### Crystals that contain indium: band gaps

Here are 17 crystals that contain indium. We calculated their band gaps with MS2, using VASP. We didn't relax the structures in this step. They'd been relaxed with PBE before. The mean atomic mass isn't a calculated result. It follows straight from the formula.

| crystal | structure | band gap (eV) | mean atomic mass (u) |
|---|---|---|---|
| AlGaIn2O6 | P-6m2 | 1.842 | 42 |
| AlInCdO4 | Imma | 1.528 | 45 |
| Al3InP4 | R3m | 1.503 | 40 |
| Sr2InAgO4 | P4/mmm | 1.291 | 58 |
| Al3InAs4 | R3m | 1.261 | 62 |
| Al3InSb4 | R3m | 1.027 | 85 |
| Sc3InN4 | R-3m | 0.992 | 38 |
| InP | wurtzite | 0.945 | 73 |
| AlGaIn2S6 | P-6m2 | 0.581 | 52 |
| In2AsP | P2_1/m | 0.358 | 84 |
| MnIn4Au | I422 | 0.000 | 119 |
| ScInFeS4 | Imma | 0.000 | 49 |
| MnInNiSn | F-43m | 0.000 | 87 |
| InNiAu2Sn | P3m1 | 0.000 | 137 |
| Zr4AlInC2 | P-6m2 | 0.000 | 66 |
| Ga2In2SbP3 | Pm | 0.000 | 73 |
| AlIn3Sb3N | R3m | 0.000 | 94 |

Put the band gap next to the mean atomic mass. Mostly, when one goes up, the other goes down. But look at Al3InSb4 and ScInFeS4. Al3InSb4 has the larger band gap, 1.027 eV against 0.000 eV. Yet its mean atomic mass is higher: 85 u against 49 u. In the series Al3InP4 1.503 eV, Al3InAs4 1.261 eV, Al3InSb4 1.027 eV, only one element changes, going down the group. And the band gap drops every step of the way. Now group them. Crystals that contain oxygen: 3 of them, mean band gap 1.554 eV. All the others: mean band gap 0.476 eV.